### Defect formation energy and maximum shift of a host atom of point defects in crystals that contain oxygen

I ran MACE-MPA-0 calculations in MACE for 9 point defects in crystals that contain oxygen. The table gives their defect formation energy and maximum shift of a host atom.

```
crystal     crystal structure                                             defect  defect formation energy (eV)  max. shift of a host atom (Å)
HfTi3O8                  C222                  Xe interstitial, cell of 37 atoms                         7.758                           1.37
La2O3                  P6/mmm                       La vacancy, cell of 29 atoms                         1.250                           0.48
La2SO2                  P-3m1                       La vacancy, cell of 29 atoms                         8.958                           0.44
Mg2Al3InO8               R-3m                In-on-Al antisite, cell of 28 atoms                         4.485                           0.20
HfTiO4                   C2/m          O vacancy (site 1 of 4), cell of 35 atoms                         5.438                           0.19
SrTiO3       cubic perovskite                       Sr vacancy, cell of 39 atoms                         7.685                           0.08
Zn2Al3GaO8                 Cm  Ga-on-Al antisite (site 1 of 3), cell of 28 atoms                         2.528                           0.06
Ti6NO                   P-31c                   B interstitial, cell of 65 atoms                        -0.489                           0.04
Zr2HfTiO8               I-42m                Hf-on-Zr antisite, cell of 48 atoms                        -0.586                           0.03
```

The defect formation energy ranges from -0.586 eV for the Hf-on-Zr antisite in Zr2HfTiO8 to 8.958 eV for the La vacancy in La2SO2. Crystals with a larger maximum shift of a host atom mostly have a higher defect formation energy as well. It is a tendency, not a strict rule. The La vacancy in La2O3 is one case that doesn't fit. Its maximum shift of a host atom of 0.48 Å is larger than the 0.08 Å of the Sr vacancy in SrTiO3. Its defect formation energy of 1.250 eV is lower than the 7.685 eV of the Sr vacancy in SrTiO3. The defects are neutral. Their energies are for atoms exchanged with the pure elements.